Poisson's ratio, shear modulus and volume per atom of crystals of four elements: Calculated Values

For 13 crystals of four elements, the Poisson's ratio, shear modulus and volume per atom were calculated with PBEsol using the unnamed plane-wave code, and the table gives the results.

```
crystal             Poisson's ratio  shear modulus (GPa)  volume per atom (Å³)
Cs4Ag3AuO4 (Fmm2)              0.34                 9.23                 26.20
Mg2Cd2TeS3 (R3m)               0.36                16.29                 25.76
Zr2TiPdSi4 (Pm)                0.37                43.84                 15.83
TiTaAl5Mo (P4/mmm)             0.30                62.39                 15.58
SiGeN2O (P2_1)                 0.19                74.50                 12.89
BaZr2PbO6 (Fm-3m)              0.27                89.94                 14.41
Hf2SiSnO8 (Immm)               0.30                99.87                 11.20
HfMoPC (P3m1)                  0.26               124.62                 13.42
TiVMoC2 (R3m)                  0.26               141.76                 10.89
ZrHfV2N4 (P4/mmm)              0.24               160.13                 10.29
WMoSi2Ge2 (Amm2)               0.17               171.35                 14.08
Ta2NbCN2 (Amm2)                0.26               175.17                 11.45
ZrHf2CN2 (P3m1)                0.22               181.28                 11.86
```

At 26.20 Å³, the volume per atom of Cs4Ag3AuO4 is the largest in the set, and at 10.29 Å³, that of ZrHfV2N4 is the smallest. Crystals with a higher shear modulus mostly have a smaller volume per atom. The tendency fails for WMoSi2Ge2 and Hf2SiSnO8. Although WMoSi2Ge2 has the higher shear modulus, 171.35 GPa against 99.87 GPa, its volume per atom of 14.08 Å³ is larger than the 11.20 Å³ of Hf2SiSnO8.